**Calculated minimum optical phonon frequency, elastic constant C11 and elastic constant C12 of crystals of three elements**

Using MACE-MPA-0 in MACE 0.3.16, the minimum optical phonon frequency, elastic constant C11 and elastic constant C12 were calculated for 9 crystals of three elements, and these values make up the table below.

| crystal | min. optical phonon at Γ (cm⁻¹) | C11 (GPa) | C12 (GPa) |
|---|---|---|---|
| NaAu3Se2 (P-3m1) | −43 | 19.29 | 23 |
| CoAuPb4 (I422) | 13 | 81.89 | 51 |
| Ti3NiSi8 (Pm-3m) | −121 | 83.80 | 86 |
| La3AlN (Pm-3m) | 44 | 113.50 | 40 |
| Eu3CdO4 (Pm-3m) | 85 | 182.36 | 53 |
| GaCoRe2 (Heusler) | 72 | 250.66 | 308 |
| TiCo8Mo3 (P-4m2) | 24 | 291.63 | 116 |
| Sc2InN3 (P-3m1) | 100 | 375.33 | 117 |
| HfNb5N6 (P-31m) | 121 | 559.20 | 261 |

The minimum optical phonon frequency ranges from −121 cm⁻¹ for Ti3NiSi8, which has the lowest minimum optical phonon frequency, up to 121 cm⁻¹ for HfNb5N6, which has the highest minimum optical phonon frequency. There is a tendency in the table for a higher elastic constant C11 to go together with a higher minimum optical phonon frequency, even if not every crystal fits it. When TiCo8Mo3 and Eu3CdO4 are compared, the tendency is reversed: TiCo8Mo3 has the higher elastic constant C11, 291.63 GPa against 182.36 GPa, yet its minimum optical phonon frequency is lower, 24 cm⁻¹ against 85 cm⁻¹. The 3 crystals that contain nitrogen have a mean minimum optical phonon frequency of 88 cm⁻¹, compared with 5 cm⁻¹ for the rest. One thing to keep in mind when reading the table is that negative frequencies are really imaginary ones, so a structure that has them is not stable as it stands.